### Calculated elastic constant C44 and mean nearest-neighbour distance of crystals of the Cu3Au type

For 6 crystals of the Cu3Au type, UPET 0.3.1 calculations at the PET-MAD-S 1.6 level give the elastic constant C44 and mean nearest-neighbour distance shown below.

\begin{tabular}{lrr}
\hline
crystal & C44 (GPa) & mean nearest-neighbour distance (Å) \\
\hline
ZrZn3 & 72.40 & 2.8514 \\
Pt3Sn & 66.70 & 2.8411 \\
Cu3Ge & 50.67 & 2.5973 \\
ZrCd3 & 48.05 & 3.0995 \\
ZrHg3 & 28.27 & 3.1250 \\
LaBi3 & 15.32 & 3.5260 \\
\hline
\end{tabular}

Elastic constant C44 ranges from 15.32 GPa for LaBi3 to 72.40 GPa for ZrZn3. The mean nearest-neighbour distance is mostly smaller where the elastic constant C44 is higher. Against this tendency, the elastic constant C44 of ZrZn3 exceeds that of Cu3Ge (72.40 GPa against 50.67 GPa), while its mean nearest-neighbour distance is larger: 2.8514 Å against 2.5973 Å. In the series ZrZn3 72.40 GPa, ZrCd3 48.05 GPa, ZrHg3 28.27 GPa, one element moves down its group and the elastic constant C44 falls at each step.